### Calculated ionisation energy and band gap of films that contain antimony

Below you will find 19 films that contain antimony. Their ionisation energy and band gap were computed with PBE in VASP 6.6.1.

| crystal | crystal structure | film | ionisation energy (eV) | band gap (eV) |
|---|---|---|---|---|
| Na2BiSbO4(100) | C2 | 14.7 Å | 5.5 | 1.50 |
| Al5SbAsP3(100) | – | 8 Å, Sb at the surface | 5.4 | 1.23 |
| AlGa3Sb2As2(11-20) | P3m1 | 4.2 Å | 5.3 | 1.57 |
| GaAlSb2(11-20) | P3m1 | 4.4 Å | 5.2 | 1.43 |
| InAlSb2(11-20) | P3m1 | 4.5 Å | 5.2 | 1.48 |
| Ga2SbAsP2(100) | Imm2 | 3.9 Å | 5.1 | 0.16 |
| In4SbAs3(11-20) | P3m1 | 6.7 Å | 5.1 | 0.90 |
| BiSbTe2Se(010) | Cm | 4.2 Å | 5.0 | 1.47 |
| In2BSb2P(11-20) | P3m1 | 4.2 Å | 5.0 | 1.11 |
| BiSb3Te3Se3(010) | Cm | 8.3 Å | 4.9 | 0.95 |
| Ga3SbAsP(010) | Cm | 8.2 Å | 4.9 | 1.01 |
| Al2InSb2As(010) | Cm | 6.6 Å | 4.9 | 0.22 |
| Al3In2Sb5(11-20) | R3m | 6.8 Å | 4.8 | 0.20 |
| Ga2InSbAs2(11-20) | P3m1 | 10.7 Å | 4.8 | 0.66 |
| CoSbS(001) | P2_13 | 11.7 Å | 4.7 | 0.15 |
| Al3Ga3Sb3As2P(10-10) | P31m | 18.8 Å | 4.5 | 0.49 |
| ZnCdSb4(110) | F222 | 4.6 Å | 4.1 | 0.24 |
| SrIn2SbP(11-20) | P6_3mc | 8.8 Å | 3.7 | 0.27 |
| Li2AgSb(100) | Cmcm | 4.0 Å | 3.0 | 0.20 |

The highest ionisation energy in the table belongs to Na2BiSbO4(100) (5.5 eV). The lowest ionisation energy belongs to Li2AgSb(100) (3.0 eV). If you compare pairs of crystals, the one with the larger band gap mostly also has the higher ionisation energy. Not every pair follows this. For Ga2InSbAs2(11-20) the band gap is 0.66 eV and the ionisation energy is 4.8 eV. For Ga2SbAsP2(100) they are 0.16 eV and 5.1 eV. So the larger band gap here comes with the lower ionisation energy.